# Point defects in crystals that contain oxygen: maximum atomic spin moment and maximum gap near the Fermi level

Using SIESTA at the PBEsol+U level, we calculated the maximum atomic spin moment and maximum gap near the Fermi level of 9 point defects in crystals that contain oxygen. The values are listed below.

<table>
<tr><th>crystal</th><th>crystal structure</th><th>defect</th><th>max. spin moment of an atom (μB)</th><th>max. gap near the Fermi level (eV)</th></tr>
<tr><td>CsCuO2</td><td>Cmcm</td><td>12.5% Zn</td><td>0.224</td><td>0.70</td></tr>
<tr><td>ZnSnO3</td><td>R-3</td><td>Fe-doped, cell of 40 atoms</td><td>3.816</td><td>0.88</td></tr>
<tr><td>NiO2</td><td>–</td><td>Ni vacancy, sheet, cell of 35 atoms</td><td>0.641</td><td>0.95</td></tr>
<tr><td>ZrHf2TiO8</td><td>Pmm2</td><td>12.5% N</td><td>0.765</td><td>1.57</td></tr>
<tr><td>Li4H3BrO3</td><td>P2_1/m</td><td>12.5% Co</td><td>1.867</td><td>1.93</td></tr>
<tr><td>CdTiO3</td><td>R-3</td><td>8.33% N</td><td>0.632</td><td>2.21</td></tr>
<tr><td>Li2Ti6O13</td><td>C2/m</td><td>7.69% N</td><td>0.627</td><td>2.47</td></tr>
<tr><td>TiSiO4</td><td>F-43m</td><td>Si vacancy, cell of 23 atoms</td><td>0.848</td><td>3.64</td></tr>
<tr><td>TiO2</td><td>I4_1/amd</td><td>In-doped, +2.4% biaxial strain in the (001) plane, cell of 24 atoms</td><td>0.083</td><td>3.64</td></tr>
</table>

In this table there is no clear relation between the maximum atomic spin moment and the maximum gap near the Fermi level. Fe-doped ZnSnO3 has the largest maximum atomic spin moment in the table, at 3.816 μB, whereas the smallest maximum atomic spin moment belongs to In-doped TiO2, at 0.083 μB.